**Worked example with nickel-doped crystals: maximum gap near the Fermi level, distance to the site's neighbours and change in volume per atom**

Below you will find 9 nickel-doped crystals. Their maximum gap near the Fermi level, distance to the site's neighbours and change in volume per atom were calculated with PBE, and VASP was the program used.

| crystal | crystal structure | defect | max. gap near the Fermi level (eV) | mean distance to neighbours (Å) | change in volume (%) |
|---|---|---|---|---|---|
| Li2HfWO6 | R3 | Ni-doped, cell of 40 atoms | 1.313 | 2.076 | 0.5 |
| BaSrTi2O6 | I4mm | Ni-doped, cell of 30 atoms | 0.690 | 1.946 | −2.4 |
| TiPtSi | half-Heusler | Ni-doped, cell of 24 atoms | 0.908 | 2.464 | −1.8 |
| MnCO3 | R-3c | Ni-doped, cell of 40 atoms | 1.240 | 2.129 | −1.6 |
| ScFeBi2O6 | R3 | Ni-doped, cell of 40 atoms | 0.613 | 2.025 | −1.3 |
| LaCrO3 | R-3c | Ni-doped, cell of 30 atoms | 0.925 | 2.054 | 0.0 |
| Li2S | antifluorite | Ni-doped, cell of 48 atoms | 1.698 | 2.414 | −0.7 |
| Nb2MnCoSb2 | R3m | Ni-doped, cell of 24 atoms | 0.316 | 2.627 | 0.4 |
| TiPtGe | half-Heusler | Ni-doped, cell of 24 atoms | 0.886 | 2.500 | −1.8 |

A first guess might be that change in volume per atom and maximum gap near the Fermi level go together, but in this table they show no clear relation. Of the crystals listed, 3 contain titanium. Their mean change in volume per atom is −2.0 %, while the others have a mean of −0.5 %.